Calculations with AM05 in SIESTA provided the density, lattice parameter c and volume per atom of the 6 crystals of space group Pmm2 that contain silicon in the table.

| crystal | density (g/cm³) | c (Å) | volume per atom (Å³) |
|---|---|---|---|
| Cu6SiSn | 8.60 | 4.487 | 12.74 |
| TiNbSiGe | 6.46 | 4.553 | 15.53 |
| Zr2TiVSi4 | 5.16 | 4.760 | 15.82 |
| TiTaSiGe | 8.77 | 5.095 | 15.60 |
| Ti2TaNbSi2Ge2 | 7.58 | 5.098 | 15.64 |
| SiGe2Pb | 5.90 | 6.045 | 26.75 |

- The largest lattice parameter c in the table is found for SiGe2Pb, with 6.045 Å. The smallest lattice parameter c is that of Cu6SiSn, with 4.487 Å.
- The volume per atom tends to increase with the lattice parameter c: crystals whose lattice parameter c is larger mostly have a larger volume per atom.
- Although the lattice parameter c of TiTaSiGe (5.095 Å) is larger than that of Zr2TiVSi4 (4.760 Å), the volume per atom of TiTaSiGe (15.60 Å³) is smaller than that of Zr2TiVSi4 (15.82 Å³).